For 14 crystals that contain cadmium, the table gives the mean nearest-neighbour distance and effective hole mass that the unnamed code yields at the r2SCAN+rVV10 level.

```
crystal,structure,mean nearest-neighbour distance (Å),hole mass (mₑ)
Be4CdSe2S3,R3m,2.1588,0.69
ZnCd2S3,Imm2,2.3958,0.37
Be3CdO4,I-42m,1.7318,2.24
ZnCdSn2O4,P4mm,2.1322,0.57
CdGePb2O4,I4mm,2.1933,2.29
Mg4ZnCd2O7,Cm,2.0869,1.28
Mg4Zn2CdO7,C2/m,2.0660,1.23
Mg4Cd3O7,C2/m,2.1086,1.23
Mg2Zn3CdSe3S3,P31m,2.4284,0.52
Mg4CdSe2S3,R3m,2.4733,0.67
MgCd4Te5,R3m,2.8108,0.27
Zn2Cd2SeS3,P3m1,2.4068,0.45
HfCdN2,I4_1/amd,2.2103,0.58
CdSnO2,P4mm,2.1783,0.67
```

Where the effective hole mass is larger, the mean nearest-neighbour distance is usually smaller. An exception is CdGePb2O4, whose effective hole mass of 2.29 mₑ is larger than that of Mg4Zn2CdO7 (1.23 mₑ), while its mean nearest-neighbour distance, 2.1933 Å, is larger than that of Mg4Zn2CdO7, 2.0660 Å. Mg4CdSe2S3 and ZnCd2S3 likewise break the pattern. Mg4CdSe2S3 shows the larger effective hole mass, 0.67 mₑ compared with 0.37 mₑ, but its mean nearest-neighbour distance is larger, at 2.4733 Å compared with 2.3958 Å for ZnCd2S3. Of all entries, MgCd4Te5 has the largest mean nearest-neighbour distance, at 2.8108 Å, and Be3CdO4 has the smallest, at 1.7318 Å.